**Films with (110) faces: maximum atomic spin moment, work function and density of states near the Fermi level**

For 9 films with (110) faces, we calculated the maximum atomic spin moment, work function and density of states near the Fermi level with LDA, running SIESTA 5.4.2. Here is what came out. For the geometry, we relied on structures relaxed earlier with PBE.

\begin{tabular}{lrrrrr}
\hline
crystal & crystal structure & film & max. spin moment of an atom (μB) & work function (eV) & DOS within 0.2 eV of the Fermi level (states/eV per atom) \\
\hline
CoRh(110) & P4/mmm & 5.6 Å & 1.78 & 4.94 & 1.848 \\
FeHgPt2(110) & P4/mmm & 6.1 Å & 3.31 & 4.89 & 0.734 \\
Fe3Co2Pt(110) & P4/mmm & 3.9 Å & 3.05 & 4.83 & 0.963 \\
Al2CoNi(110) & P4/mmm & 4.1 Å & 0.00 & 4.78 & 0.803 \\
MnAlAu2(110) & Heusler & 4.5 Å & 4.21 & 4.72 & 0.516 \\
FeCoNi2B2(110) & Fmm2 & 7.3 Å & 2.72 & 4.66 & 0.944 \\
MnCrTe2(110) & P4/mmm & 5.7 Å & 4.44 & 4.54 & 0.653 \\
MnNi2Sn(110) & Heusler & 4.3 Å & 3.90 & 4.47 & 0.790 \\
MnZn2Cu(110) & P4/mmm & 3.8 Å & 3.78 & 4.08 & 0.667 \\
\hline
\end{tabular}

None of the other crystals reaches the density of states near the Fermi level of CoRh(110), which is 1.848 states/eV per atom, and none goes below that of MnAlAu2(110), which is 0.516 states/eV per atom. On the whole, the maximum atomic spin moment goes down as the density of states near the Fermi level goes up, although some crystals may not fit the trend. Compare Fe3Co2Pt(110) with Al2CoNi(110). The density of states near the Fermi level is higher for Fe3Co2Pt(110) (0.963 states/eV per atom against 0.803 states/eV per atom), but the maximum atomic spin moment of Fe3Co2Pt(110) is larger (3.05 μB against 0.00 μB). Al2CoNi(110) and MnNi2Sn(110) have almost the same density of states near the Fermi level (0.803 states/eV per atom and 0.790 states/eV per atom), but their maximum atomic spin moment differs clearly, 0.00 μB against 3.90 μB. The mean density of states near the Fermi level is 1.139 states/eV per atom among the 4 crystals that contain cobalt and 0.672 states/eV per atom among those that don't.